# Maximum atomic spin moment and distance to the site's neighbours across point defects in crystals that contain nickel

For 10 point defects in crystals that contain nickel, the table gives the maximum atomic spin moment and distance to the site's neighbours as calculated with PBE in Quantum ESPRESSO.

<table>
<tr><th>crystal</th><th>crystal structure</th><th>defect</th><th>max. spin moment of an atom (μB)</th><th>mean distance to neighbours (Å)</th></tr>
<tr><td>Ni3Si</td><td>Cu3Au type</td><td>16.7% Co</td><td>0.36</td><td>2.48</td></tr>
<tr><td>NiSi</td><td>Pnma</td><td>25% Fe</td><td>0.67</td><td>2.49</td></tr>
<tr><td>Ni7Pt</td><td>Fm-3m</td><td>Cu-doped, cell of 32 atoms</td><td>0.82</td><td>2.56</td></tr>
<tr><td>NiCO3</td><td>R-3c</td><td>16.7% N</td><td>1.29</td><td>1.31</td></tr>
<tr><td>TiTa2NiO8</td><td>Imm2</td><td>W-doped, cell of 36 atoms</td><td>1.43</td><td>1.95</td></tr>
<tr><td>Ti2CdNiO6</td><td>R3</td><td>Bi-doped, cell of 40 atoms</td><td>1.45</td><td>2.35</td></tr>
<tr><td>Ti3NiO6</td><td>R3</td><td>Co-doped, cell of 40 atoms</td><td>2.10</td><td>2.11</td></tr>
<tr><td>KNiF3</td><td>cubic perovskite</td><td>Co-doped, cell of 30 atoms</td><td>2.43</td><td>2.03</td></tr>
<tr><td>Zn2Al3Ni5</td><td>P4/mmm</td><td>20% Fe</td><td>2.51</td><td>2.59</td></tr>
<tr><td>Co3Ni2Cu</td><td>P-3m1</td><td>16.7% Fe</td><td>2.59</td><td>2.51</td></tr>
</table>

With 2.59 μB, Co3Ni2Cu with 16.7% Fe tops the table in maximum atomic spin moment, and Ni3Si with 16.7% Co comes last with 0.36 μB. Knowing the maximum atomic spin moment of a crystal here says little about its distance to the site's neighbours.